We calculated the band gaps of 19 crystals of 5 elements. The method was PBEsol, and the program was GPAW. The crystal structures were relaxed beforehand with r2SCAN. The mean atomic mass is not a calculated result. It follows from the formula.

| crystal | structure | mean atomic mass (u) | band gap (eV) |
|---|---|---|---|
| CdHg3TeSeS2 | Amm2 | 123.11 | 0.000 |
| ZnCd3HgTe4Se | C222 | 119.26 | 0.249 |
| Cd2Hg2TeSeS2 | Amm2 | 112.09 | 0.000 |
| GePbSb2TeSe4 | Cm | 107.43 | 0.188 |
| Cd3HgTeSeS2 | Amm2 | 101.06 | 0.000 |
| Al2Ga6In4Sb9As3 | Cm | 93.84 | 0.000 |
| Tl2SnBiAsS6 | P3 | 91.25 | 0.811 |
| WMoSbAsP2 | Cm | 89.74 | 0.000 |
| Zn2Cd2TeSe2S | P2 | 84.15 | 0.550 |
| TiTaVWC2 | Pm | 81.27 | 0.000 |
| Zn3Cd5Te2Se2S4 | Cm | 81.22 | 0.203 |
| Zn3CdTeSeS2 | Cm | 72.41 | 0.387 |
| Al2Ga2SbAs2P | Fmm2 | 62.00 | 0.780 |
| BaSrHfSnO6 | P4_2/m | 61.81 | 4.047 |
| NaLi2TaSe3S | Cm | 60.85 | 2.659 |
| LaTiAlPbO6 | F-43m | 51.70 | 2.521 |
| HfSiGe2Sn4O16 | Fmmm | 45.11 | 1.392 |
| BaLaTiAlO6 | F-43m | 44.71 | 2.819 |
| LaTiAlSnO6 | F-43m | 42.85 | 1.947 |

Of the crystals here, 5 contain oxygen. For them the mean band gap is 2.545 eV, against 0.416 eV for the others. As a rule, the mean atomic mass is lower where the band gap is larger. The rule does not always hold. Compare ZnCd3HgTe4Se and WMoSbAsP2: band gap 0.249 eV and 0.000 eV, mean atomic mass 119.26 u and 89.74 u. Here the crystal with the larger band gap has the higher mean atomic mass, against the trend.